### Results for crystals that contain sulfur: mean nearest-neighbour distance, Young's modulus, Debye temperature and density

Below are 13 crystals that contain sulfur, each with its mean nearest-neighbour distance, Young's modulus, Debye temperature and density as calculated with PET-OMAD-S in UPET.

| crystal | mean nearest-neighbour distance (Å) | Young's modulus (GPa) | elastic Debye temperature (K) | density (g/cm³) |
|---|---|---|---|---|
| ScNbCS (R3m) | 2.315 | 240.16 | 578.46 | 5.45 |
| MgS (rock salt) | 2.589 | 129.70 | 568.84 | 2.70 |
| CaMg3S4 (Pm-3m) | 2.658 | 120.48 | 531.30 | 2.67 |
| KLiS (P4/nmm) | 2.726 | 44.96 | 354.90 | 2.06 |
| Li8Te3S (Pm-3m) | 2.615 | 47.01 | 295.98 | 3.19 |
| Zn4TeSeS2 (I-42m) | 2.394 | 75.83 | 285.93 | 5.02 |
| Mg4TeSe2S (Cm) | 2.538 | 37.83 | 233.11 | 3.22 |
| K4SeS (P4/mmm) | 3.216 | 24.47 | 215.74 | 2.13 |
| PbS (rock salt) | 2.953 | 65.36 | 203.53 | 7.72 |
| Mg3Zn2HgSe2S4 (Cm) | 2.416 | 34.03 | 202.40 | 4.18 |
| AgGaS2 (P3m1) | 2.428 | 36.44 | 196.12 | 5.46 |
| CdSO4 (I-4) | 1.603 | 17.81 | 184.07 | 3.24 |
| Ag6SbPS6 (R3) | 2.362 | 15.52 | 120.79 | 5.68 |

In general, the Young's modulus rises with the Debye temperature, although not in every case. The tendency does not hold between KLiS and Zn4TeSeS2: the Debye temperature is 354.90 K for KLiS and 285.93 K for Zn4TeSeS2, but the Young's modulus is 44.96 GPa for KLiS and 75.83 GPa for Zn4TeSeS2, so KLiS has the lower Young's modulus. Another exception involves Mg4TeSe2S and PbS. The Debye temperature of Mg4TeSe2S is higher than that of PbS, at 233.11 K versus 203.53 K, but its Young's modulus of 37.83 GPa is lower than the 65.36 GPa of PbS. The Debye temperature hardly separates ScNbCS (578.46 K) from MgS (568.84 K), while the Young's modulus does: 240.16 GPa against 129.70 GPa.

Some of the crystals here exist only on paper, and calculations like these do not tell which of them can be made.